I calculated the defect formation energy and density of states near the Fermi level of 13 point defects in crystals that contain tellurium with rev-vdW-DF2, using VASP 6.6.1, and the values are collected below.

| crystal | crystal structure | defect | defect formation energy (eV) | DOS within 0.4 eV of the Fermi level (states/eV per atom) |
|---|---|---|---|---|
| GaGe2SbTe5 | P3m1 | Ge-on-Ga antisite, cell of 36 atoms | 0.233 | 0.35 |
| NiTeSe | P3m1 | H interstitial, cell of 28 atoms | 0.828 | 0.49 |
| PtTe | R-3m | Pt vacancy, cell of 27 atoms | 1.869 | 0.49 |
| NbWTe2Se2 | P-6m2 | W vacancy, cell of 23 atoms | 2.138 | 0.64 |
| TaWTe4 | P-6m2 | Te interstitial, cell of 25 atoms | 2.562 | 0.27 |
| MoTeS | P3m1 | Mo vacancy (site 4 of 4), cell of 35 atoms | 2.632 | 0.27 |
| NbWTe4 | P-6m2 | Nb-on-Te antisite (next to 3 Nb), cell of 24 atoms | 2.663 | 0.33 |
| NbMoTe2Se2 | P-6m2 | Mo vacancy, cell of 23 atoms | 2.791 | 0.67 |
| VMoTe4 | P-6m2 | V-on-Te antisite (next to 3 Mo), cell of 24 atoms | 3.115 | 0.48 |
| TiMoTe2Se2 | P3m1 | Ti vacancy, cell of 23 atoms | 3.168 | 0.33 |
| TaWTeS3 | P3m1 | S interstitial, cell of 25 atoms | 3.298 | 0.56 |
| TaMoTe2Se2 | P3m1 | Se vacancy (next to 3 Mo), cell of 23 atoms | 3.466 | 0.57 |
| HfTe2 | CdI2 type | Hf vacancy, cell of 26 atoms | 4.004 | 0.40 |

At the top of the range in defect formation energy is the Hf vacancy in HfTe2 with 4.004 eV, at the bottom the Ge-on-Ga antisite in GaGe2SbTe5 with 0.233 eV. Knowing the defect formation energy of a crystal here says little about its density of states near the Fermi level.

The pure elements serve as the reference for exchanged atoms, and all defects are neutral.